## Crystals of space group Cmmm that contain nitrogen, calculated formation energy and band gap

Listed below are 9 crystals of space group Cmmm that contain nitrogen with their formation energy and band gap, as computed with PBEsol in ABINIT. The mean atomic mass is determined by the formula and requires no calculation.

```
crystal    formation energy (eV/atom)  mean atomic mass (u)  band gap (eV)
ScAlGa2N4                       -0.94                  33.4          0.377
ZrTi3N4                         -1.92                  36.4          0.000
Ti3NbN4                         -1.79                  36.6          0.000
YSc2GaN4                        -1.49                  38.1          0.427
Y2ScAlN4                        -1.56                  38.2          0.316
YSc2InN4                        -1.42                  43.7          0.711
ScAlIn2N4                       -0.65                  44.7          1.049
HfTi3N4                         -1.94                  47.3          0.000
Hf2TiNbN4                       -1.76                  69.2          0.000
```

Averaged over the 4 crystals that contain titanium, the band gap is 0.000 eV. Over the other crystals it is 0.576 eV. Where the band gap is larger, the formation energy is mostly higher too. Although YSc2GaN4 has a larger band gap than ScAlGa2N4 (0.427 eV and 0.377 eV), its formation energy of -1.49 eV/atom is lower than the -0.94 eV/atom of ScAlGa2N4. PBEsol generally underestimates band gaps relative to experiment.